The mean nearest-neighbour distance and formation energy of crystals of space group R-3m

We look at the mean nearest-neighbour distance and formation energy of 12 crystals of space group R-3m. The numbers are calculated, not measured. The method is PBEsol, and the program is VASP.

| crystal | mean nearest-neighbour distance (Å) | formation energy (eV/atom) |
|---|---|---|
| TiCdBi2 | 2.9390 | 0.06 |
| Cu3Au3Sn2 | 2.6432 | 0.04 |
| Mg4AlSb | 2.8040 | -0.09 |
| Ta2W3 | 2.7416 | -0.11 |
| K4CuAs2 | 2.8918 | -0.29 |
| Sn5Te2Se3 | 3.0136 | -0.38 |
| YScAl2As4 | 2.6699 | -0.79 |
| NbV4N5 | 2.0570 | -1.18 |
| HfNb3N4 | 2.1971 | -1.41 |
| SrHfN2 | 2.3318 | -1.55 |
| Zr2Ti2VN5 | 2.1479 | -1.75 |
| CaMgO2 | 2.2192 | -2.87 |

TiCdBi2 has the highest formation energy here, 0.06 eV/atom. CaMgO2 has the lowest, -2.87 eV/atom. A larger mean nearest-neighbour distance usually means a higher formation energy in this table. The link is a tendency, not an exact one.

Compare Sn5Te2Se3 with Cu3Au3Sn2. The mean nearest-neighbour distance of Sn5Te2Se3 is larger, 3.0136 Å against 2.6432 Å. But the formation energy of Sn5Te2Se3 is lower, -0.38 eV/atom against 0.04 eV/atom. Compare HfNb3N4 with CaMgO2. The mean nearest-neighbour distance is almost equal, 2.1971 Å against 2.2192 Å. The formation energy, however, is -1.41 eV/atom against -2.87 eV/atom.